# Crystals that contain sulfur: minimum direct gap, density and formation energy

The table below lists the minimum direct gap, density and formation energy of 9 crystals that contain sulfur, all calculated with PBE+D3(BJ) in CP2K.

| crystal | minimum direct gap (eV) | density (g/cm³) | formation energy (eV/atom) |
|---|---|---|---|
| Mg5TeSe2S2 (I-4m2) | 2.0 | 2.99 | −1.170 |
| GaIn3S4 (Pm) | 0.7 | 4.52 | −0.640 |
| Zn2SeS (Pmn2_1) | 1.5 | 4.76 | −0.750 |
| AlBiS3 (R3c) | 1.8 | 5.26 | −0.791 |
| In4SeS3 (Pm) | 1.4 | 5.46 | −0.613 |
| Cd2HgSeS2 (P3m1) | 0.2 | 5.85 | −0.484 |
| Bi2Sb2Te5S (Pm) | 0.3 | 7.01 | −0.215 |
| AgBiS2 (R-3m) | 1.1 | 7.26 | −0.358 |
| AgAuS (Fddd) | 1.1 | 9.03 | −0.028 |

Crystals with a higher formation energy tend to have a smaller minimum direct gap, though the rule is not without exceptions. The tendency does not hold for AgAuS and Cd2HgSeS2. Here the crystal with the higher formation energy, AgAuS (−0.028 eV/atom against −0.484 eV/atom), has the larger minimum direct gap: 1.1 eV against 0.2 eV.